Lattice parameter a and formation energy for a set of crystals of the Cu3Au type

The lattice parameter a and formation energy of 11 crystals of the Cu3Au type were calculated with UPET at the PET-OMAD-S level and are collected in the table.

```json
[
  {"crystal": "CuIr3", "a (Å)": 3.786, "formation energy (eV/atom)": 0.20},
  {"crystal": "K3Ag", "a (Å)": 5.624, "formation energy (eV/atom)": 0.19},
  {"crystal": "Zn3Sb", "a (Å)": 4.158, "formation energy (eV/atom)": 0.16},
  {"crystal": "Ta3Cu", "a (Å)": 4.017, "formation energy (eV/atom)": 0.13},
  {"crystal": "Cu3Ir", "a (Å)": 3.642, "formation energy (eV/atom)": 0.13},
  {"crystal": "Rh3Ru", "a (Å)": 3.774, "formation energy (eV/atom)": 0.05},
  {"crystal": "Ta3Rh", "a (Å)": 4.058, "formation energy (eV/atom)": -0.07},
  {"crystal": "Mg3Sb", "a (Å)": 4.476, "formation energy (eV/atom)": -0.21},
  {"crystal": "V3Pt", "a (Å)": 3.782, "formation energy (eV/atom)": -0.24},
  {"crystal": "CaTl3", "a (Å)": 4.761, "formation energy (eV/atom)": -0.29},
  {"crystal": "TiRh3", "a (Å)": 3.797, "formation energy (eV/atom)": -0.65}
]
```

At the top end, K3Ag reaches a lattice parameter a of 5.624 Å, and at the bottom end Cu3Ir has 3.642 Å. Across these crystals, the formation energy shows no clear trend with the lattice parameter a. For CuIr3 and V3Pt the lattice parameter a is almost equal (3.786 Å, 3.782 Å), whereas the formation energy is 0.20 eV/atom for one and −0.24 eV/atom for the other.